# Table of lattice parameter a and formation energy for crystals of space group P4/mbm that contain gallium

The table lists the lattice parameter a and formation energy of 7 crystals of space group P4/mbm that contain gallium. All values were calculated with MACE-MPA-0 in MACE.

| crystal | a (Å) | formation energy (eV/atom) |
|---|---|---|
| Zr3Ga2 | 7.3601 | -0.55 |
| Sr2GaSbO6 | 5.5611 | -2.36 |
| GaTlTeSe | 8.4850 | -0.49 |
| MgSc2Ga2 | 7.1368 | -0.53 |
| Ga3Ge2 | 7.1810 | 0.15 |
| La2AlGaO6 | 5.4558 | -3.14 |
| GaInTeSe | 8.3848 | -0.42 |

The largest lattice parameter a belongs to GaTlTeSe, at 8.4850 Å. The smallest lattice parameter a belongs to La2AlGaO6, at 5.4558 Å. There is a positive tendency. Where the lattice parameter a is larger, the formation energy is mostly higher too. Not every pair fits. For GaTlTeSe the lattice parameter a is 8.4850 Å and the formation energy is -0.49 eV/atom. For Ga3Ge2 they are 7.1810 Å and 0.15 eV/atom. The formation energy of GaTlTeSe is lower, although its lattice parameter a is larger.